**Crystals of three elements, calculated minimum direct gaps**

For 13 crystals of three elements, the minimum direct gaps were computed at the AM05 level in ABINIT 10.8.3 and are listed here. Structure relaxation had been done in advance, with PBEsol. The mean atomic mass needed no calculation beyond the formula.

```
crystal   structure  minimum direct gap (eV)  mean atomic mass (u)
LuYO3          P3m1                      4.4                    62
YAlO3        I4/mcm                      3.7                    33
Cs4Au6S5       P31m                      2.4                   125
Y3AlN4         P3m1                      2.1                    44
NbVO5            Cm                      2.0                    32
TiSiO4         Cmcm                      1.8                    23
Cs4SeS4       P-43m                      1.6                    82
NaAuO2         Cmcm                      1.5                    63
Zn2SeS         P3m1                      1.5                    60
GeSnO4         Cmmm                      0.9                    43
InBN2         P-4m2                      0.9                    38
W3MoO12        I4mm                      0.4                    52
AlIn3N4        P3m1                      0.3                    53
```

The minimum direct gap did not follow the mean atomic mass in any clear way here. LuYO3 came out with the largest minimum direct gap, 4.4 eV, while AlIn3N4 had the smallest minimum direct gap, 0.3 eV. For the 3 crystals that contain yttrium, the mean minimum direct gap came to 3.4 eV, compared with 1.3 eV for the others.